Below are 8 crystals that contain silicon. For each, the volume per atom and transverse speed of sound are given. The values come from SevenNet-0 calculations in SevenNet 0.13.0.

```json
[
  {"crystal": "SiCO4", "structure": "F-43m", "volume per atom (Å³)": 13.686, "transverse speed of sound (km/s)": 5.636},
  {"crystal": "NbSi5C6", "structure": "P3m1", "volume per atom (Å³)": 11.079, "transverse speed of sound (km/s)": 5.122},
  {"crystal": "HfSi3Ge2N8", "structure": "C2", "volume per atom (Å³)": 11.163, "transverse speed of sound (km/s)": 3.723},
  {"crystal": "WSiC2", "structure": "Pmc2_1", "volume per atom (Å³)": 10.925, "transverse speed of sound (km/s)": 2.834},
  {"crystal": "Cu4SiGeO8", "structure": "I-4m2", "volume per atom (Å³)": 11.294, "transverse speed of sound (km/s)": 2.653},
  {"crystal": "LiCuSi", "structure": "P-62m", "volume per atom (Å³)": 13.837, "transverse speed of sound (km/s)": 2.501},
  {"crystal": "In6IrSi2O8", "structure": "Fm-3m", "volume per atom (Å³)": 15.652, "transverse speed of sound (km/s)": 1.817},
  {"crystal": "NiPt3Si4", "structure": "P2_1/m", "volume per atom (Å³)": 14.625, "transverse speed of sound (km/s)": 1.731}
]
```

In most cases a larger volume per atom goes with a lower transverse speed of sound. This is a tendency, not a law. An exception: SiCO4 has a larger volume per atom than WSiC2 (13.686 Å³ against 10.925 Å³). Its transverse speed of sound is higher all the same (5.636 km/s against 2.834 km/s).

A close volume per atom does not imply a close transverse speed of sound. For NbSi5C6 the values are 11.079 Å³ and 5.122 km/s. For WSiC2 they are 10.925 Å³ and 2.834 km/s. In6IrSi2O8 has the largest volume per atom in the table, 15.652 Å³. WSiC2 has the smallest volume per atom, 10.925 Å³.